# Change in volume per atom and distance to the site's neighbours for point defects in crystals that contain boron

The table lists 7 point defects in crystals that contain boron with their change in volume per atom and distance to the site's neighbours, calculated with r2SCAN in VASP 6.6.1.

| crystal | crystal structure | defect | change in volume (%) | mean distance to neighbours (Å) |
|---|---|---|---|---|
| FeB4 | Pnnm | 12.5% C | −1.2 | 1.9113 |
| BaB6 | Pm-3m | Ca-doped, cell of 56 atoms | −1.1 | 3.1157 |
| MoB2 | P6/mmm | Cr-doped, cell of 24 atoms | −0.8 | 2.3775 |
| HfB2 | P6/mmm | 25% Mg | −0.6 | 2.5038 |
| SrB6 | Pm-3m | Na-doped, cell of 56 atoms | −0.4 | 3.0724 |
| Ni20Sn3B6 | Fm-3m | Fe-doped, cell of 29 atoms | 0.5 | 2.0970 |
| GaB5As6 | Pmm2 | Pb-doped, cell of 24 atoms | 8.0 | 2.6137 |

No tendency linking the change in volume per atom to the distance to the site's neighbours can be made out from these values.